The table lists density, maximum zone-centre phonon frequency without LO shift, mean nearest-neighbour distance and Fermi velocity for 16 crystals that contain antimony. We compute all values with PBEsol in VASP 6.6.1.

```
crystal,structure,density (g/cm³),"max. phonon at Γ, no LO shift (cm⁻¹)",mean nearest-neighbour distance (Å),mean Fermi velocity (×10⁵ m/s)
BSbN2,P3m1,6.3,901,1.735,4.535
GaSbN2,R-3m,7.4,452,2.247,4.874
AgSbS2,Pmmm,5.1,285,2.494,5.486
ZnNiSb,half-Heusler,8.1,211,2.536,8.612
TlNiSb2,P-4m2,7.4,281,2.555,4.606
NiCuSb2,P-3m1,8.5,237,2.564,7.337
CuSbS2,R-3m,5.7,266,2.577,4.812
GaInSbN,P4/mmm,7.3,262,2.578,6.600
ZnSiSb2,P3m1,5.1,354,2.581,4.282
Ir2Sb,antifluorite,15.5,229,2.600,9.901
CuSbSe2,R-3m,6.9,168,2.682,6.402
CuAgSb2,P-3m1,8.2,193,2.697,7.749
ScZnSb,half-Heusler,5.9,193,2.765,4.820
GaSb,I-4m2,7.0,148,2.827,12.240
GaInSb2,R-3m,7.0,121,2.894,9.099
SnSb,P6/mmm,7.3,132,3.056,13.632
```

We see a general tendency for a higher maximum zone-centre phonon frequency without LO shift to go with a lower Fermi velocity. Compare GaInSbN with ScZnSb: the maximum zone-centre phonon frequency without LO shift of GaInSbN is higher (262 cm⁻¹ against 193 cm⁻¹), and still its Fermi velocity is higher, at 6.600 ×10⁵ m/s against 4.820 ×10⁵ m/s. SnSb has the highest Fermi velocity in the table, at 13.632 ×10⁵ m/s, and ZnSiSb2 the lowest, at 4.282 ×10⁵ m/s.